# Table of maximum shift of a host atom, density of states near the Fermi level and defect formation energy for oxygen vacancies

Consider 13 oxygen vacancies. For each of them, maximum shift of a host atom, density of states near the Fermi level and defect formation energy were calculated with r2SCAN, using the unnamed plane-wave code, and the results are collected in the table.

| crystal | crystal structure | defect | max. shift of a host atom (Å) | DOS within 0.4 eV of the Fermi level (states/eV per atom) | defect formation energy (eV) |
|---|---|---|---|---|---|
| Sc3InO | Pm-3m | O vacancy, cell of 34 atoms | 0.03 | 0.76 | 6.9 |
| Zr4O | R-3 | O vacancy (site 1 of 2), cell of 29 atoms | 0.04 | 0.64 | -0.1 |
| Hf6O | P-31c | O vacancy, cell of 41 atoms | 0.01 | 0.56 | 0.1 |
| Ba2MoO4 | I4/mmm | O vacancy (next to 2 Mo), cell of 34 atoms | 0.07 | 0.46 | 6.2 |
| Ag2O | CdI2 type | O vacancy, cell of 26 atoms | 0.14 | 0.38 | -0.3 |
| Ag2P2O7 | C2/m | O vacancy (site 2 of 3), cell of 32 atoms | 0.40 | 0.29 | 2.9 |
| Ba6NO3F2 | C2/m | O vacancy (site 1 of 2), cell of 35 atoms | 0.12 | 0.26 | 6.4 |
| WSiGe2O8 | Cmm2 | O vacancy (site 3 of 4), cell of 23 atoms | 0.63 | 0.21 | 5.0 |
| MoO3 | ReO3 type | O vacancy, cell of 31 atoms | 0.11 | 0.15 | 1.8 |
| TiIr2WO8 | Immm | O vacancy (next to 1 Ir, 1 Ti and 1 W), cell of 23 atoms | 0.61 | 0.15 | 3.8 |
| LiNiP2O7 | C2 | O vacancy (site 3 of 4), cell of 32 atoms | 0.92 | 0.15 | 1.0 |
| Ba3FeBi2O9 | P-3m1 | O vacancy (next to 1 Fe), cell of 29 atoms | 0.51 | 0.06 | 1.5 |
| RuBi6O12 | R-3 | O vacancy (next to 2 Bi), cell of 37 atoms | 0.35 | 0.03 | 0.8 |

At the top of the range stands the O vacancy in LiNiP2O7, with a maximum shift of a host atom of 0.92 Å. At the bottom stands the O vacancy in Hf6O, with 0.01 Å. Next, set density of states near the Fermi level against maximum shift of a host atom. On the whole, the crystals with a higher density of states near the Fermi level are those with a smaller maximum shift of a host atom. The O vacancy in Ag2P2O7 runs against this trend. Its density of states near the Fermi level is higher than that of the O vacancy in MoO3 (0.29 states/eV per atom against 0.15 states/eV per atom), yet its maximum shift of a host atom is larger (0.40 Å against 0.11 Å). We treat the defects as neutral and take their energies for exchange of atoms with the pure elements.